# Results for crystals of space group C2: band gaps

We calculated the band gaps of 8 crystals of space group C2. The calculations used rSCAN and were run in VASP 6.6.1. These calculations start from structures relaxed with a different method, r2SCAN. The calculations do not give the mean atomic mass. It is derived from the formula of each crystal.

| crystal | band gap (eV) | mean atomic mass (u) |
|---|---|---|
| Li7Mn4CoO12 | 0.610 | 21.64 |
| Li7Mn4RhO12 | 0.646 | 23.47 |
| Li7Mn4IrO12 | 0.561 | 27.19 |
| Sc6GaInN8 | 1.247 | 35.40 |
| Ti2TaNbV2N6 | 0.000 | 46.29 |
| HfNbN2 | 0.000 | 74.85 |
| Hf3Ti3Mo2N4 | 0.000 | 77.25 |
| Hf3Si3As8 | 0.000 | 87.08 |

The mean atomic mass and the band gap tend to move in opposite directions. A higher mean atomic mass usually comes with a smaller band gap. Compare Sc6GaInN8 with Li7Mn4CoO12. The mean atomic mass is 35.40 u for Sc6GaInN8 and 21.64 u for Li7Mn4CoO12. The band gap is 1.247 eV for Sc6GaInN8 and 0.610 eV for Li7Mn4CoO12, so it is larger for the crystal with the higher mean atomic mass. Down the group, the band gap changes direction along the way: Li7Mn4CoO12 0.610 eV, Li7Mn4RhO12 0.646 eV, Li7Mn4IrO12 0.561 eV.